This table gives computed formation energy and elastic constant C12 for 9 crystals that contain indium. The calculations used PET-MAD-S 1.6 as implemented in UPET.

```
crystal              formation energy (eV/atom)  C12 (GPa)
InWAs3 (R-3c)                              0.15        144
InAu3Sb2 (I4/mmm)                         -0.04         86
InCuPdBi (P3m1)                           -0.17         82
Lu2GaInSe6 (P-3m1)                        -1.01         77
SrInN (P4_2/mmc)                          -0.31         57
Al3Ga2InSb6 (P31m)                        -0.23         34
Al2InSb2As (I-4m2)                        -0.32         24
In3AgSb2Te2 (P-4m2)                       -0.30         22
CsRbInAgCl6 (F-43m)                       -1.67         19
```

At 0.15 eV/atom, InWAs3 shows the highest formation energy of the set. CsRbInAgCl6 shows the lowest, with -1.67 eV/atom. We observe a positive trend between the formation energy and the elastic constant C12. Exceptions may occur. The trend does not hold for In3AgSb2Te2 and Lu2GaInSe6. In3AgSb2Te2 has a formation energy of -0.30 eV/atom, which is higher than the -1.01 eV/atom of Lu2GaInSe6. Its elastic constant C12 of 22 GPa is still lower than the 77 GPa of Lu2GaInSe6.